What follows is a table of 8 crystals that contain ruthenium. The densities of states near the Fermi level in it were calculated at the PBEsol+SOC level with FLEUR MaX-R8.1. Before these calculations, the structures had been relaxed with a different method, r2SCAN. The mean atomic mass isn't a calculated result. It follows directly from the chemical formula.

\begin{tabular}{lrr}
\hline
crystal & mean atomic mass (u) & DOS within 0.2 eV of the Fermi level (states/eV per atom) \\
\hline
RuSi2 (fluorite) & 52.4 & 0.7 \\
AlRu (CsCl type) & 64.0 & 0.8 \\
VRuGe (P-6m2) & 74.9 & 0.7 \\
NbRuGe (P-6m2) & 88.9 & 0.5 \\
RuMoGe (P-6m2) & 89.9 & 0.4 \\
RuSn2 (I4/mcm) & 112.8 & 0.7 \\
TaRuGe (P-6m2) & 118.2 & 0.5 \\
Pt3Ru (P4/mmm) & 171.6 & 1.2 \\
\hline
\end{tabular}

If you compare the mean atomic mass column with the density of states near the Fermi level column, there is no clear pattern between them in this set. Among the 4 crystals that contain germanium, the mean density of states near the Fermi level is 0.5 states/eV per atom. The remaining crystals give 0.8 states/eV per atom. In this set, Pt3Ru has the highest density of states near the Fermi level, 1.2 states/eV per atom, and RuMoGe the lowest, 0.4 states/eV per atom.